On the minimum direct gap, volume per atom, lattice parameter c and density of crystals of space group R3

The table lists the minimum direct gap, volume per atom, lattice parameter c and density of 12 crystals of space group R3, calculated with PBEsol in SIESTA.

\begin{tabular}{lrrrr}
\hline
crystal & minimum direct gap (eV) & volume per atom (Å³) & c (Å) & density (g/cm³) \\
\hline
NaLiNb2Se6 & 0.49 & 23.1 & 17.32 & 4.962 \\
InSnPS6 & 0.81 & 20.3 & 16.70 & 4.155 \\
NaLiNb2S6 & 0.77 & 20.1 & 16.55 & 3.373 \\
K2BiSbO6 & 1.56 & 16.5 & 17.97 & 5.070 \\
ScIn3O6 & 2.21 & 12.7 & 14.51 & 6.362 \\
Sc3BiO6 & 2.87 & 12.6 & 14.33 & 5.817 \\
Hf2InCuO6 & 1.20 & 12.4 & 14.60 & 8.475 \\
ScAlIn2O6 & 2.55 & 11.4 & 13.99 & 5.766 \\
NaLiNb2O6 & 3.06 & 11.4 & 13.78 & 4.541 \\
Sc2AlInO6 & 3.34 & 11.0 & 13.96 & 4.932 \\
LaAl2SbO6 & 3.09 & 10.9 & 13.13 & 6.263 \\
Li2MoSnO6 & 2.25 & 10.5 & 13.67 & 5.120 \\
\hline
\end{tabular}

At the top of the range in minimum direct gap stood Sc2AlInO6 with 3.34 eV, and at the bottom NaLiNb2Se6 with 0.49 eV. A larger lattice parameter c tended to go with a smaller minimum direct gap. This did not hold for K2BiSbO6 and NaLiNb2S6. K2BiSbO6 had a larger lattice parameter c (17.97 Å, against 16.55 Å for NaLiNb2S6), and yet its minimum direct gap was larger: 1.56 eV against 0.77 eV. In the series NaLiNb2O6 3.06 eV, NaLiNb2S6 0.77 eV, NaLiNb2Se6 0.49 eV, where one element moved down its group, the minimum direct gap fell at each step. Across the table, the 9 crystals that contain oxygen had a mean minimum direct gap of 2.46 eV, and the others one of 0.69 eV. Whether all of these crystals can be made was not settled by the calculations, and some are known only on paper.